This brief covers 13 crystals of three elements. Their net spin moments per atom were calculated with LAK, run in VASP 6.6.1. All structures were relaxed with r2SCAN before these calculations. The mean atomic mass is fixed by the formula and does not depend on the calculations.

```
crystal  structure  net moment per atom (μB)  mean atomic mass (u)
Nb3VO8        Cmmm                       0.3                  38.1
Fe2PO5    I4_1/amd                       0.0                  27.8
RbNiCl3   P6_3/mmc                       0.4                  50.1
MgCoO2        R-3m                       0.8                  28.8
K2MnS2        Ibam                       1.0                  39.5
LiV2O5        Pmmn                       0.1                  23.6
BaMnO3    P6_3/mmc                       0.6                  48.1
Co6NiAg      P-6m2                       1.5                  65.0
HfVO4     P2_12_12                       0.2                  48.9
LiMnO2        Pmmn                       0.0                  23.5
MgCr2S4     spinel                       0.9                  36.6
MnNF        Pmn2_1                       0.0                  29.3
RbV2O5        Pmmn                       0.1                  33.4
```

With mean atomic mass values of 28.8 u and 29.3 u, MgCoO2 and MnNF are nearly matched, while their net spin moment per atom values of 0.8 μB and 0.0 μB are not. As a tendency, a higher mean atomic mass goes with a larger net spin moment per atom. For HfVO4 and MgCoO2 the order is different: HfVO4 has the higher mean atomic mass (48.9 u versus 28.8 u), while its net spin moment per atom (0.2 μB) is smaller than that of MgCoO2 (0.8 μB).